**Crystals of space group P-4m2 and their shear modulus, volume per atom and band gap**

The following table holds calculated shear modulus, volume per atom and band gap for 12 crystals of space group P-4m2. The unnamed code was used with r2SCAN for all of them.

| crystal | shear modulus (GPa) | volume per atom (Å³) | band gap (eV) |
|---|---|---|---|
| NiCuO2 | 35 | 10.17 | 0.0 |
| TaW7 | 131 | 16.36 | 0.0 |
| Nb5VNi2 | 84 | 15.68 | 0.0 |
| Th2AsPTe2 | 38 | 27.15 | 0.0 |
| Ti2NiPtGe2 | 79 | 16.19 | 0.4 |
| Si3Ge | 66 | 20.72 | 0.6 |
| Al2BiAs | 34 | 27.20 | 0.6 |
| ZrTiNi2Ge2 | 90 | 15.80 | 0.8 |
| AlInAs2 | 36 | 25.49 | 1.2 |
| MgCdTe2 | 14 | 34.50 | 2.0 |
| MgCdSe2 | 16 | 27.52 | 2.0 |
| MgCdS2 | 19 | 23.98 | 2.6 |

Crystals with a larger volume per atom mostly have a lower shear modulus. The tendency does not hold for TaW7 and NiCuO2. The volume per atom of TaW7 is 16.36 Å³, that of NiCuO2 is 10.17 Å³. The shear modulus of TaW7 is 131 GPa, that of NiCuO2 is 35 GPa, so it is higher for TaW7. Th2AsPTe2 and MgCdS2 also depart from the tendency: Th2AsPTe2 has the larger volume per atom (27.15 Å³ against 23.98 Å³), yet its shear modulus is higher (38 GPa against 19 GPa).